Crystals that contain fluorine: cohesive energies

We calculate the cohesive energies of 11 crystals that contain fluorine with LDA, running the unnamed code, and collect the results in this table. The mean atomic mass column needs only the formula of each crystal, not a calculation.

| crystal | structure | cohesive energy (eV/atom) | mean atomic mass (u) |
|---|---|---|---|
| HgF | I4/mmm | 2.6 | 110 |
| Hg3S2F2 | I2_13 | 2.9 | 101 |
| HgF2 | fluorite | 3.0 | 80 |
| RbCdF3 | cubic perovskite | 4.1 | 51 |
| CsCdF3 | cubic perovskite | 4.1 | 60 |
| SiF4 | I-43m | 5.8 | 21 |
| SrF2 | fluorite | 6.0 | 42 |
| BaF2 | Pnma | 6.0 | 58 |
| TiOF2 | P4_2/mmc | 6.8 | 25 |
| BaScO2F | P4/mmm | 7.0 | 47 |
| ScOF | P2_1/c | 7.6 | 27 |

At 7.6 eV/atom, the cohesive energy of ScOF is the highest in the table. HgF sits at the other end with 2.6 eV/atom. A higher cohesive energy generally goes with a lower mean atomic mass in this table.

BaScO2F and SiF4 run against this tendency: BaScO2F has the higher cohesive energy (7.0 eV/atom against 5.8 eV/atom), yet its mean atomic mass is higher (47 u against 21 u). For the 3 crystals that contain mercury, the cohesive energy averages 2.8 eV/atom, compared with 5.9 eV/atom for the rest.